### Table of surface energy and mean nearest-neighbour distance for films with (110) faces

I ran PET-MAD-S 1.6 calculations in UPET 0.3.1 for 8 films with (110) faces, and the table gives the surface energy and mean nearest-neighbour distance that came out of them.

| crystal | crystal structure | film | surface energy (J/m²) | mean nearest-neighbour distance (Å) |
|---|---|---|---|---|
| AlN(110) | zinc blende | 6.2 Å | 2.5 | 1.81 |
| TiMoN(110) | I4_1md | 7.4 Å | 3.2 | 1.99 |
| TaC(110) | zinc blende | 15.3 Å | 2.5 | 2.06 |
| Cs2InAgF6(110) | Fm-3m | 6.4 Å | 0.4 | 2.27 |
| CdF2(110) | fluorite | 21.0 Å | 0.7 | 2.31 |
| In2Se3(110) | Imm2 | 7.7 Å | 0.4 | 2.53 |
| HgCdSe2(110) | Pmn2_1 | 11.4 Å | 0.2 | 2.60 |
| NaBr(110) | rock salt | 10.6 Å | 0.3 | 2.90 |

Of all the crystals here, NaBr(110) has the largest mean nearest-neighbour distance (2.90 Å), while AlN(110) has the smallest (1.81 Å). On the whole, the surface energy is lower where the mean nearest-neighbour distance is larger, though not in every case. The tendency does not hold for TiMoN(110) and AlN(110). The mean nearest-neighbour distance of TiMoN(110) is 1.99 Å and that of AlN(110) is 1.81 Å, but the surface energy of TiMoN(110), 3.2 J/m², is higher than the 2.5 J/m² of AlN(110).